## Calculated formation energy and Debye temperature for crystals of space group Pm that contain oxygen

We ran MACE-MPA-0 calculations in MACE for 11 crystals of space group Pm that contain oxygen. The table shows the resulting formation energy and Debye temperature. The column with mean atomic mass is not a result of the calculations. It follows directly from the formula.

| crystal | formation energy (eV/atom) | mean atomic mass (u) | elastic Debye temperature (K) |
|---|---|---|---|
| Ca4Se3SO12 | -2.0970 | 31.1 | 385.76 |
| Al2GaInO6 | -2.4163 | 33.5 | 617.41 |
| K2Y2SO3 | -2.5626 | 42.0 | 358.72 |
| Y2Ti4AgAuO12 | -2.7769 | 43.3 | 334.80 |
| MgZnCd2O4 | -1.6414 | 47.3 | 312.40 |
| MgZnBi4O12 | -1.1589 | 62.1 | 344.11 |
| La2LuYO6 | -3.6160 | 63.8 | 289.19 |
| Ce2LuYO6 | -3.5576 | 64.0 | 258.67 |
| La3Lu4YO12 | -3.7290 | 69.9 | 397.76 |
| Lu4S3O3 | -2.8796 | 84.4 | 250.11 |
| Y2Tl2S3O | -1.7522 | 87.3 | 191.03 |

Of all crystals in the table, Al2GaInO6 has the highest Debye temperature (617.41 K). Y2Tl2S3O has the lowest Debye temperature (191.03 K). Compare the mean atomic mass and Debye temperature columns. Mostly, where the mean atomic mass is higher, the Debye temperature is lower. Take La3Lu4YO12 and Y2Ti4AgAuO12. The mean atomic mass of La3Lu4YO12 is higher (69.9 u vs. 43.3 u), but its Debye temperature is higher (397.76 K vs. 334.80 K). This goes against the trend.